### The formation energy and density of crystals of space group P-1, as calculated

Listed below are 11 crystals of space group P-1 with their formation energy and density. All values were calculated with SevenNet-0 in SevenNet.

```
crystal,formation energy (eV/atom),density (g/cm³)
K4TeO5,-1.4847,3.412
Zn2PHO5,-1.7835,3.956
Na4TeO5,-1.5672,3.886
Li4TeO5,-1.7846,4.076
LaLuTa2O8,-3.2924,8.541
CaZrC4,-0.0767,3.727
Hf2SiGeO8,-2.7678,7.601
SrGe2O5,-2.0883,5.199
Nb4S5O5,-1.4884,3.170
ZrTi2SiO8,-2.9455,4.472
ZnGe2O5,-1.5908,5.441
```

Where the formation energy is higher, the density is mostly lower. An exception is seen with CaZrC4 and Nb4S5O5: CaZrC4 has the higher formation energy (-0.0767 eV/atom against -1.4884 eV/atom), yet its density (3.727 g/cm³) is higher than that of Nb4S5O5 (3.170 g/cm³). ZnGe2O5 and Li4TeO5 also depart from the tendency. Of the two, the higher formation energy belongs to ZnGe2O5 (-1.5908 eV/atom versus -1.7846 eV/atom), whereas the density of ZnGe2O5, 5.441 g/cm³, is higher than the 4.076 g/cm³ of Li4TeO5. A mean density of 6.080 g/cm³ is found for the 3 crystals that contain germanium, compared with 4.405 g/cm³ for the rest. When one element is exchanged for heavier members of the same group, as in Li4TeO5 4.076 g/cm³, Na4TeO5 3.886 g/cm³, K4TeO5 3.412 g/cm³, the density falls at each step.